### Calculated distance to the site's neighbours and change in volume per atom of point defects in crystals that contain vanadium

The table below lists the distance to the site's neighbours and change in volume per atom of 8 point defects in crystals that contain vanadium, all calculated with PET-OMAD-S in UPET 0.3.1.

```json
[
  {"crystal": "Ti2Ta2VC5", "crystal structure": "R-3m", "defect": "16.7% Pb", "mean distance to neighbours (Å)": 2.310, "change in volume (%)": 2.6},
  {"crystal": "VRuCN", "crystal structure": "P3m1", "defect": "W-doped, cell of 32 atoms", "mean distance to neighbours (Å)": 2.066, "change in volume (%)": 1.4},
  {"crystal": "TaVC2", "crystal structure": "P4/mmm", "defect": "Zr-doped, cell of 32 atoms", "mean distance to neighbours (Å)": 2.195, "change in volume (%)": 0.9},
  {"crystal": "VCoSi", "crystal structure": "half-Heusler", "defect": "Ga-doped, cell of 24 atoms", "mean distance to neighbours (Å)": 2.375, "change in volume (%)": 0.8},
  {"crystal": "Ta4VC5", "crystal structure": "R-3m", "defect": "Zr-doped, cell of 40 atoms", "mean distance to neighbours (Å)": 2.263, "change in volume (%)": 0.7},
  {"crystal": "V3Ir", "crystal structure": "Pm-3n", "defect": "25% Pt", "mean distance to neighbours (Å)": 2.661, "change in volume (%)": 0.4},
  {"crystal": "TaNbVN3", "crystal structure": "P3m1", "defect": "O-doped, cell of 24 atoms", "mean distance to neighbours (Å)": 2.180, "change in volume (%)": 0.2},
  {"crystal": "Ta2VN3", "crystal structure": "P3", "defect": "8.33% Ti", "mean distance to neighbours (Å)": 2.143, "change in volume (%)": -0.6}
]
```

The change in volume per atom ranges from −0.6 % for Ta2VN3 with 8.33% Ti up to 2.6 % for Ti2Ta2VC5 with 16.7% Pb. A plot of the change in volume per atom against the distance to the site's neighbours would show the points scattered without a clear trend. Averaged over the 4 crystals that contain carbon, the change in volume per atom comes to 1.4 %, compared with 0.2 % for the rest of the table.